Table of change in volume per atom, maximum gap near the Fermi level and distance to the site's neighbours for point defects in crystals that contain titanium

This entry records change in volume per atom, maximum gap near the Fermi level and distance to the site's neighbours of 8 point defects in crystals that contain titanium. The values were calculated with PBEsol, using the unnamed plane-wave code.

| crystal | crystal structure | defect | change in volume (%) | max. gap near the Fermi level (eV) | mean distance to neighbours (Å) |
|---|---|---|---|---|---|
| HfTi3O8 | Cm | 4.17% N | 0.4 | 0.919 | 1.9204 |
| TiSiC2 | R3m | Al-doped, −1% biaxial strain in the (0001) plane, cell of 64 atoms | 0.2 | 1.137 | 2.0200 |
| ZrTiO4 | P2/c | Hf-doped, cell of 36 atoms | -0.2 | 2.832 | 2.0655 |
| PbTiO3 | P4mm | Zr-doped, cell of 40 atoms | 0.9 | 2.320 | 2.2577 |
| Ti3Pb2O8 | C2/m | Sb-doped, cell of 26 atoms | 0.3 | 1.636 | 2.0096 |
| HfTiO4 | I-4m2 | V-doped, cell of 30 atoms | -0.6 | 1.675 | 1.9376 |
| Ba2ZrTiO6 | Fm-3m | F-doped, cell of 40 atoms | 0.5 | 2.476 | 2.1547 |
| La2Ti2O7 | Cmc2_1 | Fe-doped, cell of 44 atoms | -0.7 | 0.902 | 1.9091 |

Where the distance to the site's neighbours was larger, the maximum gap near the Fermi level was mostly larger too. Al-doped TiSiC2 and V-doped HfTiO4 did not fit the tendency. Al-doped TiSiC2 had the larger distance to the site's neighbours, 2.0200 Å against 1.9376 Å, and still the smaller maximum gap near the Fermi level, 1.137 eV against 1.675 eV. Of the crystals listed, Hf-doped ZrTiO4 had the largest maximum gap near the Fermi level, 2.832 eV, and Fe-doped La2Ti2O7 the smallest maximum gap near the Fermi level, 0.902 eV.